**Formation energy and density of states near the Fermi level of crystals that contain silicon**

Below are the calculated formation energy and density of states near the Fermi level of 9 crystals that contain silicon. The calculations used r2SCAN as implemented in VASP. The mean atomic mass in the table comes from the formula of each crystal rather than from the calculations.

```
crystal           formation energy (eV/atom)  mean atomic mass (u)  DOS within 0.2 eV of the Fermi level (states/eV per atom)
TiSiN2 (R-3m)                        −1.1059                 25.99                                                       0.15
LaSi2 (I4_1/amd)                     −0.7112                 65.03                                                       0.43
Nb2MoSi6 (C222)                      −0.4878                 50.03                                                       0.29
HfCo2NiSi4 (Pm)                      −0.3557                 58.42                                                       0.53
Si7C3 (R3m)                           0.2000                 23.26                                                       0.16
Si7C (P3m1)                           0.2368                 26.08                                                       0.06
NbSi3Ge3C (R3m)                       0.3252                 50.88                                                       0.50
Si7Pb3 (R3m)                          0.3493                 81.82                                                       0.06
Si3GeSn2 (F222)                       0.4424                 65.72                                                       0.37
```

In this table, density of states near the Fermi level and mean atomic mass show no clear relation to each other.